Maximum gap near the Fermi level and distance to the site's neighbours of point defects in crystals that contain selenium

Using PBEsol as implemented in the unnamed code, we obtain the maximum gap near the Fermi level and distance to the site's neighbours of 18 point defects in crystals that contain selenium, shown in the table.

| crystal | crystal structure | defect | max. gap near the Fermi level (eV) | mean distance to neighbours (Å) |
|---|---|---|---|---|
| Cs2SeBr6 | Fm-3m | Ba-doped, cell of 36 atoms | 1.58 | 3.577 |
| Zn4SeS3 | R3m | Hg-doped, cell of 32 atoms | 1.37 | 2.502 |
| GeSe2 | I-42d | Si-doped, cell of 48 atoms | 1.34 | 2.287 |
| CuBSe2 | I-42d | Zn-doped, cell of 40 atoms | 1.31 | 2.423 |
| In2Se3 | – | I-doped, sheet, cell of 30 atoms | 1.21 | 3.109 |
| MgSe | rock salt | In-doped, cell of 54 atoms | 1.13 | 2.795 |
| InCuSiSe4 | I-4 | Al-doped, cell of 35 atoms | 1.04 | 2.400 |
| VSeO4 | P2_1/c | 6.25% Cl | 0.97 | 2.396 |
| ZnIn2Se4 | I-4 | 10% Cd, +0.75% biaxial strain in the (001) plane | 0.95 | 2.629 |
| AlCuSe2 | I-42d | 25% Ag | 0.89 | 2.565 |
| SnSeO4 | Pnma | In-doped, cell of 24 atoms | 0.87 | 2.278 |
| MgCd2Se3 | Cmc2_1 | Cu-doped, cell of 24 atoms | 0.79 | 2.401 |
| Zn6Te3SeS2 | P31m | Li-doped, cell of 36 atoms | 0.61 | 2.555 |
| Cd3Se2S | Cm | Cl-doped, cell of 36 atoms | 0.59 | 2.788 |
| Zn2Cd2SeS3 | R3m | Au-doped, cell of 48 atoms | 0.51 | 2.448 |
| Pb2SeS | P4/mmm | 25% I | 0.34 | 3.184 |
| Pb6Te2Se3S | C2/m | 16.7% Cl | 0.24 | 3.164 |
| Hf2TiSe4S2 | – | Bi-doped, sheet, cell of 27 atoms | 0.21 | 3.065 |

No consistent trend links the maximum gap near the Fermi level to the distance to the site's neighbours among the crystals listed.